We calculated the lattice parameter a and density of 11 crystals of space group R3m that contain arsenic with r2SCAN+rVV10, using the unnamed code, and collect the values below.

| crystal | a (Å) | density (g/cm³) |
|---|---|---|
| SiPbAs2 | 3.89 | 5.517 |
| GePbAs2 | 3.96 | 5.891 |
| In5As3P2 | 4.24 | 5.286 |
| Ga3B2As5 | 3.75 | 5.328 |
| AlGa3As2P2 | 3.93 | 4.356 |
| As4Te3S3 | 3.83 | 5.367 |
| In2B3As2N3 | 3.01 | 5.850 |
| Zn2AsBr | 4.10 | 4.784 |
| GaInAs2 | 4.15 | 5.486 |
| Al4SbAsP2 | 4.02 | 3.307 |
| SnPbAs2 | 4.13 | 5.897 |

Of all entries, SnPbAs2 has the highest density, 5.897 g/cm³, and Al4SbAsP2 the lowest, 3.307 g/cm³. Across the table, the lattice parameter a and the density vary without a clear connection.

Crystals that contain phosphorus (3 in the table) reach a mean density of 4.316 g/cm³, compared with 5.515 g/cm³ for the rest. Going down the group in the series SiPbAs2 5.517 g/cm³, GePbAs2 5.891 g/cm³, SnPbAs2 5.897 g/cm³, the density increases at every step.